## Formation energy and lattice parameter a computed for a set of crystals of space group I-4 that contain selenium

Calculations with PET-OMAD-S in UPET gave the formation energy and lattice parameter a of the 18 crystals of space group I-4 that contain selenium listed here.

```
crystal      formation energy (eV/atom)   a (Å)
CaGa2Se4                        -0.9415  6.5854
ZnAlGaSe4                       -0.7043  5.5069
LiGaSiSe4                       -0.6824  5.8657
LiIn2CuSe4                      -0.6182  5.8301
Ga2CdSe4                        -0.5876  5.7274
NaBeAgSnSe4                     -0.4950  5.4811
TiHg2Se4                        -0.4676  5.6902
ZnHgSiSe4                       -0.4213  5.4320
ZnHgSnSe4                       -0.3755  5.7870
GaAuSiSe4                       -0.3534  5.7159
AlGaAu2Se4                      -0.3502  5.8593
ZnCu2GeSe4                      -0.3434  5.5654
CdCu2GeSe4                      -0.3038  5.6621
InTlCu2Se4                      -0.3033  5.8011
GaCu2BSe4                       -0.2886  5.3919
Hg2GeSe4                        -0.2408  5.6836
GaAg2BSe4                       -0.2381  5.7692
AgAuHgSiSe4                     -0.1670  5.8607
```

The highest formation energy was found for AgAuHgSiSe4, at -0.1670 eV/atom. The lowest formation energy belonged to CaGa2Se4, at -0.9415 eV/atom. The formation energy showed no clear dependence on lattice parameter a across the table. The mean formation energy was -0.2902 eV/atom for the 3 crystals that contain gold, and -0.4674 eV/atom for the rest.